The calculations used r2SCAN in VASP 6.6.1 and cover 11 crystals that contain arsenic. For each, the table gives the minimum direct gap and refractive index at 193 nm.

```
crystal        structure  minimum direct gap (eV)  refractive index at 193 nm
ZnBeSn2As4         I-42m                      0.6                         1.2
Sc2In2As3F3           C2                      0.6                         1.4
CuSiAsS              R3m                      0.6                         2.0
AlGaSbAs            Pmm2                      0.7                         1.1
Mg2AsP7               P1                      0.8                         2.1
ScAg2AsS4           P2/m                      0.9                         1.3
GaAs            wurtzite                      0.9                         1.4
Ba2TaAsO6          Fm-3m                      2.6                         2.0
BAs          zinc blende                      3.4                         2.4
Al6AsN5             P31m                      3.5                         2.5
BaHfAs2O8          P-3m1                      4.7                         2.4
```

Across the table, the refractive index at 193 nm spans from 1.1 for AlGaSbAs up to 2.5 for Al6AsN5. There is a tendency for the refractive index at 193 nm to be higher where the minimum direct gap is larger. The tendency does not hold for ScAg2AsS4 and CuSiAsS. Although ScAg2AsS4 has a larger minimum direct gap, 0.9 eV compared with 0.6 eV, its refractive index at 193 nm of 1.3 is lower than the 2.0 of CuSiAsS.